Below are the minimum direct gap and lattice parameter a of 12 crystals of space group P3m1. The values come from r2SCAN+SOC calculations done in the unnamed code, not from measurement.

| crystal | minimum direct gap (eV) | a (Å) |
|---|---|---|
| ZnCd2Te3 | 0.899 | 4.53 |
| ZrZnSeC | 0.922 | 3.78 |
| Al3SbAsP | 0.944 | 4.08 |
| GaAlAs2 | 1.105 | 4.00 |
| Cd4SeS3 | 1.169 | 4.21 |
| MgZrSeC | 1.370 | 3.95 |
| Si11Ge | 1.665 | 3.86 |
| GaAlP2 | 2.026 | 3.85 |
| ScAl2BN4 | 2.753 | 3.09 |
| Ga3AlN4 | 2.799 | 3.16 |
| Si5SnC6 | 2.948 | 3.16 |
| GaAlN2 | 3.391 | 3.14 |

As a rule, the lattice parameter a tends to be smaller where the minimum direct gap is larger. An example that does not fit is Cd4SeS3, whose minimum direct gap (1.169 eV) is larger than that of ZrZnSeC (0.922 eV), although its lattice parameter a (4.21 Å) is larger than that of ZrZnSeC (3.78 Å). Averaged over the 3 crystals that contain nitrogen, the minimum direct gap is 2.981 eV. For the rest it is 1.450 eV.